### Calculated density and volume per atom of crystals that contain lead

Using the unnamed code at the HISS level, we have calculated the density and volume per atom of 10 crystals that contain lead. The results are collected in the table below.

```
crystal      structure  density (g/cm³)  volume per atom (Å³)
CdCu2PbTeS3         Cm            5.835                 23.85
ZnCu2PbSe4         I-4            6.264                 23.71
SnPb3S4           C2/m            6.971                 25.86
La4Sn3PbO4        I4mm            6.973                 23.47
Pb2Se3S           Fmm2            7.268                 26.02
CdAu2PbTeS3         Cm            7.335                 26.53
SnPb3Se4          C2/m            7.662                 28.61
BaPb2             Pnma            7.888                 38.72
CaPb2             Pnma            7.949                 31.64
Pb6Te3Se2S        Pmm2            7.986                 31.47
```

A larger volume per atom is, for the most part, accompanied by a higher density. CdCu2PbTeS3 and La4Sn3PbO4 run counter to this tendency. The volume per atom of CdCu2PbTeS3 (23.85 Å³) exceeds that of La4Sn3PbO4 (23.47 Å³), whereas the density of CdCu2PbTeS3 (5.835 g/cm³) is lower than that of La4Sn3PbO4 (6.973 g/cm³). Dividing the mean atomic mass, in u, by the volume per atom, in Å³, and multiplying by 1.6605 gives the density in g/cm³.